## Mean nearest-neighbour distance, formation energy and band gap of crystals of space group P3m1

Here we list mean nearest-neighbour distance, formation energy and band gap for 9 crystals of space group P3m1. The calculations used vdW-DF-cx and were run in VASP.

```
crystal      mean nearest-neighbour distance (Å)  formation energy (eV/atom)  band gap (eV)
InBN2                                       1.71                       0.018           0.77
AlIn2BN4                                    1.83                      −0.289           0.60
InAlN2                                      1.96                      −0.687           0.92
WMoN2                                       1.99                      −0.270           0.00
YGaN2                                       2.02                      −0.967           0.89
V2CoNi2Si4                                  2.33                      −0.217           0.00
CoNi2W2Si4                                  2.34                      −0.048           0.00
Nb2CoNi2Si4                                 2.35                      −0.226           0.00
Zr2SeS3                                     2.60                      −1.439           0.00
```

As a rule of thumb, a larger band gap comes with a smaller mean nearest-neighbour distance in this table. Some crystals do not follow it. Compare InAlN2 and InBN2. InAlN2 has the larger band gap, 0.92 eV against 0.77 eV. But its mean nearest-neighbour distance is larger, 1.96 Å against 1.71 Å. This also happens for YGaN2 and AlIn2BN4. YGaN2 has a larger band gap than AlIn2BN4 (0.89 eV vs. 0.60 eV). Its mean nearest-neighbour distance is still larger than that of AlIn2BN4 (2.02 Å vs. 1.83 Å). The mean nearest-neighbour distance is largest for Zr2SeS3 and smallest for InBN2. The values are 2.60 Å and 1.71 Å.